The table below lists the band gap and surface energy of 11 films that contain sulfur, all calculated with PBE in GPAW.

```
crystal           crystal structure    film  band gap (eV)  surface energy (J/m²)
ReTeS(001)                    F-43m  15.2 Å           0.00                    0.5
Nb2CS(010)                     Imm2   9.5 Å           0.00                    2.3
Ni3S2(10-11)                    R32   8.1 Å           0.00                    0.7
ZnCd2Se2S(010)                   Cm   8.4 Å           1.58                    0.3
TaS(11-20)                  WC type   6.5 Å           0.00                    1.1
TiCu4S4(001)                  I-42m  10.7 Å           0.91                    0.3
Sb2As2Te3S3(010)               C2/m   4.0 Å           1.47                    0.0
Zn4CdSe4S(100)                 Imm2   4.1 Å           2.31                    0.2
HgS(10-10)                 wurtzite   3.7 Å           0.96                    0.1
Ga2S3(010)                       Cc   6.6 Å           1.97                    0.4
PbSnS2(10-10)                  R-3m   6.0 Å           0.50                    0.3
```

On the whole, crystals with a larger band gap have a lower surface energy, though there are exceptions. Ga2S3(010) does not fit this tendency: its band gap is larger than that of HgS(10-10) (1.97 eV against 0.96 eV), yet its surface energy is higher (0.4 J/m² against 0.1 J/m²). Zn4CdSe4S(100) and Sb2As2Te3S3(010) also fail to follow the pattern. The values 2.31 eV and 1.47 eV give Zn4CdSe4S(100) the larger band gap, but Zn4CdSe4S(100) reaches a surface energy of 0.2 J/m², which is higher than the 0.0 J/m² of Sb2As2Te3S3(010).